Listed below are the in-plane Young's modulus and mean nearest-neighbour distance of 9 sheets that contain zirconium, as calculated using MACE-MPA-0 and the MACE code.

```
crystal     in-plane Young's modulus (N/m)  mean nearest-neighbour distance (Å)
ZrSnTe4                              29.00                                2.938
ZrSnSe4                              48.43                                2.725
ZrSe2                                60.15                                2.718
ZrHfTe2SeS                           51.68                                2.701
ZrSnS4                               64.78                                2.587
ZrS2                                 71.07                                2.578
ZrWS4                                74.02                                2.466
Zr2VWS8                              68.68                                2.446
ZrVS4                                67.40                                2.427
```

For most of the crystals, a higher in-plane Young's modulus goes together with a smaller mean nearest-neighbour distance. An exception is ZrS2: its in-plane Young's modulus (71.07 N/m) is higher than that of ZrVS4 (67.40 N/m), yet its mean nearest-neighbour distance (2.578 Å) is larger than that of ZrVS4 (2.427 Å). The largest mean nearest-neighbour distance in the table is that of ZrSnTe4, at 2.938 Å, whereas ZrVS4, at 2.427 Å, has the smallest.